Values of volume per atom, bulk modulus and elastic constant C11 for 7 crystals with the half-Heusler structure that contain lead are given below. They were computed with VASP 6.6.1 using PBEsol.

| crystal | volume per atom (Å³) | bulk modulus (GPa) | C11 (GPa) |
|---|---|---|---|
| NbCoPb | 17.797 | 160.20 | 288.9 |
| NbRhPb | 19.951 | 160.84 | 236.8 |
| HfPdPb | 21.451 | 126.46 | 185.5 |
| CdPtPb | 22.985 | 87.55 | 118.0 |
| YZnPb | 24.436 | 57.67 | 92.8 |
| YAuPb | 25.466 | 81.64 | 125.6 |
| YCdPb | 27.873 | 51.40 | 59.3 |

Among the crystals listed, bulk modulus is highest for NbRhPb and lowest for YCdPb, with 160.84 GPa and 51.40 GPa respectively. In most cases, the higher the bulk modulus, the smaller the volume per atom. The tendency does not hold for NbRhPb compared with NbCoPb. Although NbRhPb has the higher bulk modulus (160.84 GPa, against 160.20 GPa for NbCoPb), its volume per atom of 19.951 Å³ is larger than the 17.797 Å³ of NbCoPb. The 3 crystals that contain yttrium have a mean bulk modulus of 63.57 GPa. For the others, the mean is 133.76 GPa.